Calculated elastic constant C11 and shear modulus for crystals of space group P4/mmm that contain sulfur

For 9 crystals of space group P4/mmm that contain sulfur, the elastic constant C11 and shear modulus were calculated with PET-OMAD-S using UPET, and the results are collected in the table.

```
crystal    C11 (GPa)  shear modulus (GPa)
Hf2SN            302                89.83
SrHf2W2S6        273                43.23
CaHf2W2S6        270                37.77
ZrSF2            221                41.10
Ca2CdSnS4        137                32.63
ZnHgS2           128                32.81
Cd3SnS4          108                31.38
GaInS2            96                22.12
Na2Mg3P2S         93                29.57
```

The shear modulus and the elastic constant C11 mostly rose together: crystals with a higher shear modulus generally showed a higher elastic constant C11. ZrSF2 did not follow this tendency. Its shear modulus was higher than that of CaHf2W2S6 (41.10 GPa against 37.77 GPa), yet its elastic constant C11 was lower, at 221 GPa against 270 GPa. In this set, the elastic constant C11 was highest for Hf2SN, with 302 GPa, and lowest for Na2Mg3P2S, with 93 GPa.